Each row gives the calculated Debye temperature, shear modulus and minimum optical phonon frequency of one of 6 crystals of space group Cmmm that contain boron (PBEsol, the unnamed code).

| crystal | elastic Debye temperature (K) | shear modulus (GPa) | min. optical phonon at Γ (cm⁻¹) |
|---|---|---|---|
| Mo5B6 | 760.6 | 204 | 116.8 |
| ThVB4 | 711.5 | 193 | 139.2 |
| AlMo2B2 | 662.1 | 144 | 214.0 |
| ThMoB4 | 678.3 | 197 | 131.0 |
| ThTiB4 | 706.6 | 187 | 128.6 |
| AlRe2B2 | 482.1 | 134 | 90.9 |

Sorting by minimum optical phonon frequency gives no clear order in shear modulus.